Computed mean nearest-neighbour distance and ionisation energy across films that contain magnesium

Below are the calculated mean nearest-neighbour distance and ionisation energy of 6 films that contain magnesium. All values were obtained with PBE in VASP 6.6.1.

| crystal | crystal structure | film | mean nearest-neighbour distance (Å) | ionisation energy (eV) |
|---|---|---|---|---|
| Mg3ZnO4(100) | I4/mmm | 6.4 Å | 2.11 | 4.83 |
| Mg5Te3Se2(100) | C2/m | 18.3 Å | 2.75 | 5.10 |
| Mg3Zn3Se5S(010) | Cm | 6.2 Å | 2.44 | 5.93 |
| MgZnSe2(10-10) | P6_3mc | 7.2 Å | 2.46 | 5.93 |
| MgCdSe2(11-20) | P3m1 | 8.6 Å | 2.57 | 6.08 |
| MgSiO3(001) | Pnma | 9.7 Å | 1.82 | 6.67 |

Within this set, the ionisation energy does not follow the mean nearest-neighbour distance in any clear way. At 6.67 eV, the ionisation energy of MgSiO3(001) is the highest in the set. That of Mg3ZnO4(100), 4.83 eV, is the lowest.